The table lists the Young's modulus, bulk modulus and minimum optical phonon frequency of 7 crystals of four elements, calculated with PET-OMAD-S in UPET 0.3.1.

| crystal | structure | Young's modulus (GPa) | bulk modulus (GPa) | min. optical phonon at Γ (cm⁻¹) |
|---|---|---|---|---|
| Ca2Hf2SiCl5 | Immm | 49.4 | 43.47 | 52.31 |
| Al2Ga2SbAs3 | Pm | 87.2 | 60.94 | 60.47 |
| YAl2GaN4 | C2/m | 303.6 | 197.26 | 111.40 |
| SbAs3Te5Se | Cm | 49.4 | 38.82 | 37.51 |
| HfTaVC2 | R3m | 323.5 | 206.38 | 99.07 |
| MgCd2Te2S | I-4m2 | 34.3 | 43.32 | 35.54 |
| BaMgAgGe2 | I-4m2 | 88.4 | 53.95 | 58.77 |

A higher bulk modulus tends to go with a higher minimum optical phonon frequency. Compare HfTaVC2 with YAl2GaN4: bulk modulus 206.38 GPa against 197.26 GPa, minimum optical phonon frequency 99.07 cm⁻¹ against 111.40 cm⁻¹. The bulk modulus of HfTaVC2 is higher, and still its minimum optical phonon frequency is lower. YAl2GaN4 has the highest minimum optical phonon frequency, 111.40 cm⁻¹, and MgCd2Te2S the lowest, 35.54 cm⁻¹.

These results say nothing about whether every crystal listed can be made. Some of them exist only on paper.